Reading a table of mean nearest-neighbour distance, density, formation energy and density of states near the Fermi level for crystals of space group P4/mmm

We calculated the mean nearest-neighbour distance, density, formation energy and density of states near the Fermi level of 6 crystals of space group P4/mmm with r2SCAN, running the calculations in VASP. The table gathers the results.

\begin{tabular}{lrrrr}
\hline
crystal & mean nearest-neighbour distance (Å) & density (g/cm³) & formation energy (eV/atom) & DOS within 0.2 eV of the Fermi level (states/eV per atom) \\
\hline
MgZnAu6 & 2.866 & 15.55 & -0.26 & 0.3 \\
RbWP2F & 2.507 & 5.78 & -0.64 & 0.5 \\
FeSi2 & 2.338 & 5.07 & -0.22 & 0.3 \\
HfRuPb2O6 & 2.164 & 9.92 & -1.97 & 0.2 \\
Hf2AlInO6 & 2.153 & 7.50 & -2.46 & 0.0 \\
ZnAl2GeO6 & 1.954 & 4.62 & -1.03 & 0.2 \\
\hline
\end{tabular}

A crystal with a higher formation energy will, more often than not, also have a higher density of states near the Fermi level. The trend breaks for FeSi2 and RbWP2F: FeSi2 has a higher formation energy (-0.22 eV/atom, against -0.64 eV/atom for RbWP2F), but the density of states near the Fermi level of FeSi2 is lower, at 0.3 states/eV per atom against 0.5 states/eV per atom. Scanning the formation energy column, you will find the largest value for FeSi2, at -0.22 eV/atom, and the smallest for Hf2AlInO6, at -2.46 eV/atom. The 3 crystals that contain oxygen have a mean formation energy of -1.82 eV/atom. For the others the mean is -0.37 eV/atom.